This table contains 7 aluminium-doped crystals together with their distance to the site's neighbours, substitution energy and change in volume per atom. None of the values were taken from elsewhere, since I calculated all of them with PET-OMAD-S in UPET.

<table>
<tr><th>crystal</th><th>crystal structure</th><th>defect</th><th>mean distance to neighbours (Å)</th><th>substitution energy (eV)</th><th>change in volume (%)</th></tr>
<tr><td>VZn3</td><td>Cu3Au type</td><td>Al-doped, cell of 32 atoms</td><td>2.67</td><td>-0.488</td><td>0.285</td></tr>
<tr><td>MoSiAs</td><td>P4/nmm</td><td>Al-doped, cell of 24 atoms</td><td>2.56</td><td>-0.037</td><td>0.550</td></tr>
<tr><td>MoN</td><td>P6_3mc</td><td>Al-doped, cell of 32 atoms</td><td>2.08</td><td>0.133</td><td>-0.371</td></tr>
<tr><td>Si2Ge3C</td><td>P3m1</td><td>Al-doped, cell of 24 atoms</td><td>2.39</td><td>0.458</td><td>-0.076</td></tr>
<tr><td>NbC</td><td>zinc blende</td><td>Al-doped, cell of 32 atoms</td><td>2.04</td><td>0.702</td><td>-0.589</td></tr>
<tr><td>Si3Ge</td><td>Amm2</td><td>Al-doped, +0.75% biaxial strain in the (11-20) plane, cell of 32 atoms</td><td>2.41</td><td>0.719</td><td>0.241</td></tr>
<tr><td>NbReSi</td><td>P-62m</td><td>Al-doped, cell of 27 atoms</td><td>2.46</td><td>0.900</td><td>0.398</td></tr>
</table>

- There is a rough trend in the table. The crystals with a larger change in volume per atom usually also have a larger distance to the site's neighbours.
- For Al-doped MoSiAs and Al-doped VZn3, the relation is reversed. The change in volume per atom of Al-doped MoSiAs is larger (0.550 % against 0.285 %), but its distance to the site's neighbours is smaller (2.56 Å against 2.67 Å).
- At the top of the range for distance to the site's neighbours is Al-doped VZn3 with 2.67 Å, and at the bottom is Al-doped NbC with 2.04 Å.